### Computed values of band gaps for crystals that contain tellurium

I used Quantum ESPRESSO 7.5 with vdW-DF-cx to calculate the band gaps for 6 crystals that contain tellurium. The table gives the values I obtained. All structures were taken from an earlier relaxation with rev-vdW-DF2. The mean atomic mass follows from the formula of each crystal and was not obtained from the calculations.

<table>
<tr><th>crystal</th><th>band gap (eV)</th><th>mean atomic mass (u)</th></tr>
<tr><td>ScGeBiTe4 (R3m)</td><td>0.64</td><td>119.6</td></tr>
<tr><td>GeBi2Te4 (R-3m)</td><td>0.52</td><td>143.0</td></tr>
<tr><td>Sn2TeSe (Pmc2_1)</td><td>0.42</td><td>111.0</td></tr>
<tr><td>Pb2TeSe (Pmc2_1)</td><td>0.42</td><td>155.2</td></tr>
<tr><td>Ge2TeSe (Pmc2_1)</td><td>0.39</td><td>88.0</td></tr>
<tr><td>PbBi4Te7 (P-3m1)</td><td>0.36</td><td>161.4</td></tr>
</table>

I found the largest band gap for ScGeBiTe4, at 0.64 eV, while the smallest belongs to PbBi4Te7, at 0.36 eV. Comparing the band gap with the mean atomic mass, I did not see a consistent pattern in these crystals. The 3 crystals that contain germanium have a mean band gap of 0.52 eV, while the others have a mean of 0.40 eV.